This table covers minimum direct gaps for 12 crystals that contain lead. The numbers come from calculations. They were run in VASP 6.6.1 with r2SCANh. These calculations used fixed structures. They had been relaxed earlier with PBEsol. The mean atomic mass comes straight from the chemical formula. It is not part of the calculations.

```
crystal     structure  mean atomic mass (u)  minimum direct gap (eV)
SrMgHfPbO6       Pmm2                  59.4                    3.092
ZrTi2Pb3O9         Pm                  63.5                    3.365
ZrTiPb2O6        P4mm                  64.9                    3.989
ZrTiPb2O6        Amm2                  64.9                    3.365
TiSnPb2O6      P4/mmm                  67.7                    2.918
TiSnPb2O6        Amm2                  67.7                    3.349
LiPb2BiO6          R3                  72.6                    2.110
HfTiPb2O6        P4mm                  73.7                    3.962
HfSnPb2O6      P4/mmm                  80.8                    3.653
ZrHf2Pb3O9       Amm2                  80.9                    4.005
CuPb2BrO2        R-3m                  98.3                    2.794
PbPTe3         P2_1/c                 124.2                    1.280
```

In this set, the minimum direct gap does not follow the mean atomic mass in any clear way. ZrHf2Pb3O9 has the largest minimum direct gap in the table, at 4.005 eV. PbPTe3 has the smallest, at 1.280 eV.